### Gap between filled and empty levels, maximum shift of a host atom, outward shift of the neighbours and defect formation energy of point defects in crystals that contain cadmium

The table lists the gap between filled and empty levels, maximum shift of a host atom, outward shift of the neighbours and defect formation energy of 17 point defects in crystals that contain cadmium, all calculated with PBEsol in VASP 6.6.1.

```
crystal,crystal structure,defect,gap between filled and empty levels (eV),max. shift of a host atom (Å),mean outward shift of neighbours (Å),defect formation energy (eV)
ZnCdW2O8,P2,"W vacancy (6-fold site), cell of 23 atoms",0.000,0.4,0.24,17.10
MgZnCdO3,P3m1,"Cd-on-Zn antisite, cell of 24 atoms",0.880,0.1,0.10,1.06
Zn2CdO3,P6_3mc,"O vacancy (next to 1 Cd and 3 Zn), cell of 35 atoms",0.487,0.5,-0.16,3.35
Mg4ZnCdO6,Cm,"O vacancy (next to 1 Cd and 3 Mg), cell of 35 atoms",1.810,0.5,-0.05,4.48
Zn2Cd2SeS3,P3m1,"S-on-Se antisite, cell of 32 atoms",0.856,0.1,-0.08,-0.27
CdHg5Te6,P1,"Hg vacancy (site 1 of 3), cell of 23 atoms",0.000,0.9,-0.22,1.38
MgZn3CdSe5,Imm2,"Cd-on-Zn antisite (site 2 of 3), cell of 30 atoms",1.170,0.2,0.16,0.23
Zn3Cd2S5,R3m,"S vacancy (site 2 of 5), cell of 29 atoms",1.345,0.8,-0.07,3.22
Zn3Cd3Te5Se,P3m1,"Te vacancy (site 4 of 5), cell of 35 atoms",0.344,0.9,-0.69,2.14
Cd3SeS2,Imm2,"S-on-Se antisite, cell of 30 atoms",0.800,0.1,-0.09,-0.12
CaCd2Sb2,P-3m1,"Cd vacancy, cell of 29 atoms",0.000,0.2,-0.12,1.12
Cd2HgTe2Se,P3m1,"Cd-on-Hg antisite, cell of 24 atoms",0.000,0.0,-0.01,-0.47
CdHg2Te3,P3m1,"Cd-on-Te antisite (next to 4 Hg), cell of 24 atoms",0.142,0.4,0.01,1.51
ZnCd2Te2S,P3m1,"Te-on-Cd antisite (next to 3 S and 1 Te), cell of 24 atoms",0.379,0.2,0.13,2.64
Mg2CdHgTe4,Cm,"Hg vacancy, cell of 31 atoms",0.000,0.3,-0.29,2.27
Cd2TeS,P-4m2,"S-on-Te antisite, cell of 32 atoms",0.423,0.2,-0.21,-0.51
ZnCd5Te3Se3,Cm,"Se vacancy (site 2 of 3), cell of 35 atoms",0.794,0.8,-0.25,2.56
```

Knowing the outward shift of the neighbours of one of these crystals tells us little about its gap between filled and empty levels. If we separate the 4 crystals that contain mercury from the rest, their mean gap between filled and empty levels is 0.035 eV, compared with 0.714 eV for the rest. Here the defects carry no charge, and the energies refer to exchanging atoms with the pure elements.